# The surface energy, electron affinity, band gap and ionisation energy of films that contain antimony

Here are 12 films that contain antimony, each with its surface energy, electron affinity, band gap and ionisation energy as calculated by PBEsol. The calculations were run in GPAW 26.7.0.

| crystal | crystal structure | film | surface energy (J/m²) | electron affinity (eV) | band gap (eV) | ionisation energy (eV) |
|---|---|---|---|---|---|---|
| SrZn2Sb2(10-11) | P-3m1 | 10.4 Å | 0.620 | 3.892 | 0.302 | 4.194 |
| CaZnCdSb2(11-20) | P3m1 | 6.8 Å | 0.557 | 3.645 | 0.444 | 4.089 |
| Na3SbSe4(001) | I-43m | 18.5 Å | 0.245 | 4.592 | 1.032 | 5.625 |
| Al4Sb3As(010) | Cm | 10.7 Å | 0.641 | 4.507 | 0.475 | 4.982 |
| Al2SbAs(11-20) | R3m | 4.2 Å | 0.559 | 3.785 | 1.626 | 5.411 |
| Cs5Sr2Sb3(100) | I4/mmm | 11.7 Å | 0.274 | 1.928 | 0.191 | 2.119 |
| Ca2SbCl(11-20) | P3m1 | 4.6 Å | 0.448 | 2.785 | 1.433 | 4.218 |
| Mg4InSb(11-20) | R-3m | 4.8 Å | 0.577 | 3.352 | 0.340 | 3.692 |
| KAg2SbTe4(100) | I-42m | 18.3 Å | 0.150 | 4.196 | 0.383 | 4.579 |
| Ga6SbAs5(10-10) | P31m | 12.1 Å | 0.588 | 3.976 | 0.979 | 4.955 |
| Li3Sb(110) | Fm-3m | 4.6 Å | 0.576 | 2.941 | 0.525 | 3.466 |
| Sb2AsS2(110) | C2/m | 7.3 Å | 0.438 | 4.243 | 1.002 | 5.245 |

In this table, the surface energy and the band gap show no clear relation to each other.